Covered here: 9 point defects in crystals that contain carbon, each with its maximum shift of a host atom, defect formation energy and outward shift of the neighbours as calculated by SevenNet-0+D3(BJ) in SevenNet 0.13.0.

```
crystal   crystal structure                                                                       defect  max. shift of a host atom (Å)  defect formation energy (eV)  mean outward shift of neighbours (Å)
ZrSiC2                 P3m1                                   Zr vacancy (site 2 of 3), cell of 35 atoms                          0.190                           7.6                                 0.077
SiC                  P6_3mc                                    C vacancy (site 1 of 3), cell of 47 atoms                          0.024                           2.6                                 0.003
Y3TlC                 Pm-3m                                                  C vacancy, cell of 39 atoms                          0.026                           1.9                                 0.026
In2CS                   R3m                                                  C vacancy, cell of 27 atoms                          0.512                          −1.9                                 0.072
Ge2CO2                I-4m2  Ge-on-C antisite, −0.5% biaxial strain in the (001) plane, cell of 25 atoms                          0.633                           0.9                                 0.530
LiC                    Immm                                                 Li vacancy, cell of 31 atoms                          0.230                           2.8                                 0.024
Al4C3                  R-3m                                   Al vacancy (1-fold site), cell of 48 atoms                          0.196                           4.2                                 0.153
H6C6Br3N             P2_1/m                                    H vacancy (site 3 of 5), cell of 31 atoms                          0.249                           2.5                                −0.131
Si2PbC3              P6_3mc                                                 Pb vacancy, cell of 35 atoms                          1.036                          −2.9                                −0.565
```

Values of defect formation energy range from −2.9 eV for the Pb vacancy in Si2PbC3 up to 7.6 eV for the Zr vacancy in ZrSiC2. Crystals with a larger maximum shift of a host atom mostly have a lower defect formation energy, though there are exceptions. For the Li vacancy in LiC (maximum shift of a host atom 0.230 Å, defect formation energy 2.8 eV) and the C vacancy in Y3TlC (maximum shift of a host atom 0.026 Å, defect formation energy 1.9 eV), the tendency fails: the larger maximum shift of a host atom belongs to the Li vacancy in LiC, yet its defect formation energy is higher. Energies refer to neutral defects and to atoms exchanged with the pure elements.